**Crystals that contain oxygen compared by net spin moments per atom**

Using HSE06 in VASP, net spin moments per atom were calculated for 11 crystals that contain oxygen, and the table gives the results. All structures come from an earlier relaxation with r2SCAN, a different method. The column of mean atomic mass follows from the formula alone.

| crystal | structure | net moment per atom (μB) | mean atomic mass (u) |
|---|---|---|---|
| Sr4Fe4O11 | Cmmm | 0.95 | 39.5 |
| Sc2Os2O7 | Fd-3m | 0.36 | 52.9 |
| VO2 | rutile | 0.33 | 27.6 |
| La2NiO4 | I4/mmm | 0.29 | 57.2 |
| HfVO4 | P-42_1m | 0.17 | 48.9 |
| Ca4TiRuO8 | Cmmm | 0.14 | 31.2 |
| V2WMoO10 | P-4 | 0.14 | 38.7 |
| Sr4TiRuO8 | Cmmm | 0.14 | 44.8 |
| La2AlRuO6 | R-3 | 0.10 | 50.2 |
| LaTiAl2O6 | P4/mmm | 0.10 | 33.7 |
| SrFeO2 | P4/mmm | 0.00 | 43.9 |

Sr4Fe4O11 shows the largest net spin moment per atom here (0.95 μB), SrFeO2 the smallest (0.00 μB). No clear link between the mean atomic mass and the net spin moment per atom can be seen here.